Calculated minimum direct gaps of crystals that contain chlorine

This table gives calculated values of minimum direct gaps for 14 crystals that contain chlorine. The calculations were done with PBE+D3(BJ) in GPAW. These calculations start from crystal structures that had been relaxed with another method, namely PBEsol. Only the mean atomic mass column was not calculated in this way: it is taken from the formula.

| crystal | structure | mean atomic mass (u) | minimum direct gap (eV) |
|---|---|---|---|
| Rb2SeI3Cl3 | R3m | 81.88 | 1.458 |
| SrBiClO2 | Cmcm | 72.81 | 3.557 |
| Cs2AgSbCl6 | Fm-3m | 70.81 | 2.325 |
| BaCl2 | Pnma | 69.41 | 5.027 |
| Zn3Bi2S2Cl8 | C2/m | 64.12 | 2.742 |
| Cs2LiInCl6 | P4/mmm | 60.03 | 1.313 |
| Cs4MgAs2Cl12 | R-3m | 59.54 | 3.179 |
| Zn3Sb2S2Cl8 | C2/m | 52.49 | 2.797 |
| RbKCl2 | R-3m | 48.87 | 5.158 |
| K2BrCl | R-3m | 48.39 | 4.661 |
| Ca2BrCl3 | P-6m2 | 44.40 | 4.075 |
| AlCl3 | R-3c | 33.33 | 3.335 |
| NaSr2ClO6 | Fm-3m | 32.97 | 1.273 |
| Ca2NCl | P-3m1 | 32.40 | 2.265 |

Of the crystals in the table, RbKCl2 has the largest minimum direct gap, at 5.158 eV, and NaSr2ClO6 has the smallest, at 1.273 eV. If you compare the minimum direct gap with the mean atomic mass, you will not find any clear pattern here.